Data set: point defects in crystals that contain carbon and their density of states near the Fermi level and substitution energy

Below are 12 point defects in crystals that contain carbon. Their density of states near the Fermi level and substitution energy were computed at the LDA level with the unnamed plane-wave code.

| crystal | crystal structure | defect | DOS within 0.4 eV of the Fermi level (states/eV per atom) | substitution energy (eV) |
|---|---|---|---|---|
| TaNb2C3 | Immm | Bi-doped, +2% biaxial strain in the (001) plane, cell of 30 atoms | 0.304 | 7.1 |
| Nb2CN | R-3m | Sb-doped, cell of 28 atoms | 0.341 | 5.8 |
| Hf4CN2 | I4/mmm | S-doped, cell of 35 atoms | 0.416 | 1.9 |
| SrCaAs4C2 | Pmmm | Na-doped, cell of 32 atoms | 0.219 | 1.7 |
| TiWC2 | R-3m | Cl-doped, cell of 52 atoms | 0.319 | 1.2 |
| Ti5Al2C3 | R-3m | Nb-doped, cell of 40 atoms | 0.355 | 0.2 |
| ZrHfC | Pmn2_1 | Ta-doped, cell of 24 atoms | 0.623 | 0.1 |
| TiTa3C3 | R3m | Sc-doped, cell of 28 atoms | 0.368 | −0.3 |
| Si3Ge3Sn2C2 | R3m | Ga-doped, cell of 30 atoms | 0.169 | −0.5 |
| CuC2S2N2 | – | Li-doped, sheet, cell of 35 atoms | 0.301 | −1.6 |
| Si4Ge3C | Cm | N-doped, cell of 32 atoms | 0.130 | −2.1 |
| NbSiC2 | P6_3mc | N-doped, cell of 32 atoms | 0.387 | −2.5 |

Look at the column for the density of states near the Fermi level. Its largest entry, 0.623 states/eV per atom, is that of Ta-doped ZrHfC. Its smallest entry, 0.130 states/eV per atom, is that of N-doped Si4Ge3C. Now we compare the substitution energy with the density of states near the Fermi level. In this table, no clear relation between them can be seen. Some crystals here contain silicon, namely 3 of them. Their density of states near the Fermi level averages 0.229 states/eV per atom. The rest average 0.361 states/eV per atom.

We consider neutral defects only. Each energy assumes that atoms are exchanged with the pure elements.